Results for crystals of space group I4mm: elastic constant C11, volume per atom and elastic constant C12

We calculated the elastic constant C11, volume per atom and elastic constant C12 of 9 crystals of space group I4mm with PET-OMat-S. The runs were done in UPET. The table below collects the results.

| crystal | C11 (GPa) | volume per atom (Å³) | C12 (GPa) |
|---|---|---|---|
| SmInRh2Bi | 75.9 | 23.0 | 61 |
| ZrHfNbN3 | 446.5 | 11.7 | 243 |
| ScAlGaN3 | 418.5 | 10.0 | 40 |
| Zr3Hf2CN4 | 420.4 | 12.1 | 179 |
| NiCuRu | 298.2 | 12.2 | 141 |
| CoNiPd | 316.5 | 12.4 | 85 |
| ZrHfIn6 | 126.8 | 22.9 | 46 |
| Mn2Fe2Co | 227.2 | 11.3 | 122 |
| Nb2VSi5Ge | 208.8 | 14.5 | 145 |

SmInRh2Bi has the largest volume per atom in the table, at 23.0 Å³. ScAlGaN3 has the smallest, at 10.0 Å³. Crystals with a larger volume per atom tend to have a lower elastic constant C11. The trend is not strict. ZrHfNbN3 and ScAlGaN3 form an exception. ZrHfNbN3 leads in volume per atom, with 11.7 Å³ against 10.0 Å³. Its elastic constant C11 is higher nonetheless, with 446.5 GPa against 418.5 GPa.